Mean nearest-neighbour distance and density of elemental crystals

For 7 elemental crystals, the mean nearest-neighbour distance and density were calculated with PBEsol+D3 in GPAW and are given in the table.

```
crystal	structure	mean nearest-neighbour distance (Å)	density (g/cm³)
N	P4_2/mnm	1.10	1.2
Rb	bcc	4.76	1.7
Mg	I4/mmm	3.06	1.8
Al	fcc	2.82	2.8
P	Cmce	2.24	3.0
I	Fmmm	3.16	5.4
Te	P3_221	2.90	6.9
```

Rb has the largest mean nearest-neighbour distance of the table, 4.76 Å, and N the smallest, 1.10 Å. No systematic connection between the density and the mean nearest-neighbour distance can be made out from the values listed.